**Calculated mean nearest-neighbour distance and surface energy for films that contain antimony**

Using UPET with PET-OMat-S, the mean nearest-neighbour distance and surface energy were calculated for 15 films that contain antimony, and the results are collected in the table below.

| crystal | crystal structure | film | mean nearest-neighbour distance (Å) | surface energy (J/m²) |
|---|---|---|---|---|
| Cu2Sb(001) | P4/nmm | 6.1 Å | 2.618 | 0.6 |
| ZnInNiSb(11-20) | P3m1 | 4.2 Å | 2.522 | 0.7 |
| Ag3Sb(100) | Pmmn | 9.8 Å | 2.954 | 0.4 |
| Al3Ga2Sb2As3(11-20) | R3m | 4.2 Å | 2.494 | 0.4 |
| Al3Ga2Sb5(100) | Imm2 | 4.4 Å | 2.641 | 0.4 |
| Mg2Cu2SnSb(100) | Pmn2_1 | 4.3 Å | 2.582 | 0.8 |
| FeSb2(001) | Pnnm | 4.7 Å | 2.446 | 0.8 |
| SbO2(001) | C2/c | 6.5 Å | 1.964 | 1.0 |
| FeSb(11-20) | NiAs type | 4.0 Å | 2.545 | 0.9 |
| Al2GaInSb4(010) | Cm | 6.6 Å | 2.709 | 0.5 |
| Al3In3SbAs3P2(10-10) | P31m | 18.6 Å | 2.491 | 0.5 |
| CoSbS(100) | Pmn2_1 | 9.0 Å | 2.271 | 0.9 |
| InSbTe3(010) | Cc | 8.2 Å | 2.804 | 0.1 |
| B3SbAs2(010) | Imm2 | 10.5 Å | 2.104 | 1.5 |
| Al2GaIn2Sb5(11-20) | R3m | 6.8 Å | 2.742 | 0.4 |

When the crystals are compared, those with a larger mean nearest-neighbour distance usually show a lower surface energy, though there may be exceptions. Cu2Sb(001) departs from this tendency: its mean nearest-neighbour distance is larger than that of Al3Ga2Sb2As3(11-20) (2.618 Å against 2.494 Å), yet its surface energy is higher (0.6 J/m² against 0.4 J/m²). Of the crystals in the table, Ag3Sb(100) has the largest mean nearest-neighbour distance, at 2.954 Å, and SbO2(001) has the smallest mean nearest-neighbour distance, at 1.964 Å.